Calculated minimum direct gaps of crystals that contain gallium

We calculated the minimum direct gaps for 8 crystals that contain gallium using PBE in SIESTA, and the results are gathered in the table. Be aware that the structures were not relaxed with the same method. The relaxation was done earlier with PBEsol. Unlike the other columns, the mean atomic mass comes from the formula alone and needs no calculation.

<table>
<tr><th>crystal</th><th>structure</th><th>minimum direct gap (eV)</th><th>mean atomic mass (u)</th></tr>
<tr><td>Ga2Tl2Te3Se</td><td>Fmm2</td><td>0.34</td><td>126</td></tr>
<tr><td>LiLa4GaO8</td><td>C2/m</td><td>2.80</td><td>54</td></tr>
<tr><td>Y6ScGaN8</td><td>C2/m</td><td>0.58</td><td>48</td></tr>
<tr><td>GaCl2</td><td>Pnna</td><td>3.56</td><td>47</td></tr>
<tr><td>LuScGa2O6</td><td>P-3m1</td><td>2.83</td><td>46</td></tr>
<tr><td>Al2Ga3InN6</td><td>P3m1</td><td>1.15</td><td>38</td></tr>
<tr><td>AlGaO3</td><td>R32</td><td>4.16</td><td>29</td></tr>
<tr><td>Li2AlGaO4</td><td>Pc</td><td>4.16</td><td>22</td></tr>
</table>

By and large, the mean atomic mass and the minimum direct gap move in opposite directions here: where the mean atomic mass is higher, the minimum direct gap is usually smaller. A case that breaks the pattern is GaCl2. Its mean atomic mass of 47 u is higher than the 38 u of Al2Ga3InN6, and yet its minimum direct gap, at 3.56 eV, is larger than the 1.15 eV of Al2Ga3InN6. A mean minimum direct gap of 3.49 eV is found for the 4 crystals that contain oxygen, against 1.41 eV for the remaining ones.